None of the numbers below were measured. The minimum direct gaps of these 7 crystals of four elements were calculated with LDA in SIESTA 5.4.2. The crystal structures were relaxed beforehand with HSE06, a different method from the one used for these values. The mean atomic mass is not a calculated result. It follows directly from each crystal's formula.

| crystal | structure | minimum direct gap (eV) | mean atomic mass (u) |
|---|---|---|---|
| MgSnSbP | I2_12_12_1 | 0.4 | 73.94 |
| Sc3Al3WO12 | R3 | 3.5 | 31.14 |
| Sr2HfTiO6 | I4/m | 2.6 | 49.76 |
| Sc3In3WO12 | R3 | 3.1 | 45.01 |
| Ba2ZrGeO6 | P4/mmm | 1.9 | 53.45 |
| Ca8Bi3PO2 | Amm2 | 1.2 | 72.18 |
| Ba2ZrSnO6 | P4/mmm | 2.4 | 58.06 |

Here minimum direct gap and mean atomic mass pull in opposite directions. Where the minimum direct gap is larger, the mean atomic mass is usually lower. The trend does not hold for Ba2ZrSnO6 and Ba2ZrGeO6. With 2.4 eV against 1.9 eV, Ba2ZrSnO6 is the one whose minimum direct gap is larger, but its mean atomic mass is higher (58.06 u against 53.45 u). Sc3Al3WO12 has the largest minimum direct gap in the table, at 3.5 eV, and MgSnSbP the smallest, at 0.4 eV.